## Summary of calculated Fermi velocities in crystals of three elements

For 11 crystals of three elements, the table gives the Fermi velocities. These are calculated values, obtained with LDA in PySCF. The crystal structures were relaxed beforehand with rev-vdW-DF2. The mean atomic mass is not a result of the calculations. It follows directly from the formula.

<table>
<tr><th>crystal</th><th>structure</th><th>mean atomic mass (u)</th><th>mean Fermi velocity (×10⁵ m/s)</th></tr>
<tr><td>FeNiSe2</td><td>P-4m2</td><td>68</td><td>2.433</td></tr>
<tr><td>MnFeSe2</td><td>P-4m2</td><td>67</td><td>2.972</td></tr>
<tr><td>GePbAs2</td><td>R3m</td><td>107</td><td>3.504</td></tr>
<tr><td>CdSnSe2</td><td>P4mm</td><td>97</td><td>4.148</td></tr>
<tr><td>NbBiCl</td><td>P3m1</td><td>112</td><td>4.270</td></tr>
<tr><td>ZnSnS2</td><td>P4mm</td><td>62</td><td>4.381</td></tr>
<tr><td>ZnPbS2</td><td>P4mm</td><td>84</td><td>4.890</td></tr>
<tr><td>In2PN</td><td>P-3m1</td><td>69</td><td>6.697</td></tr>
<tr><td>GePbBi2</td><td>R3m</td><td>174</td><td>7.377</td></tr>
<tr><td>SiPb2C</td><td>Pmm2</td><td>114</td><td>8.447</td></tr>
<tr><td>Al2PN</td><td>P-3m1</td><td>25</td><td>9.894</td></tr>
</table>

The Fermi velocity is highest for Al2PN, with 9.894 ×10⁵ m/s, and lowest for FeNiSe2, with 2.433 ×10⁵ m/s. We see no clear trend linking the Fermi velocity to the mean atomic mass in this set. Averaged over the 3 crystals that contain selenium, the Fermi velocity is 3.184 ×10⁵ m/s. For the rest of the table it is 6.183 ×10⁵ m/s.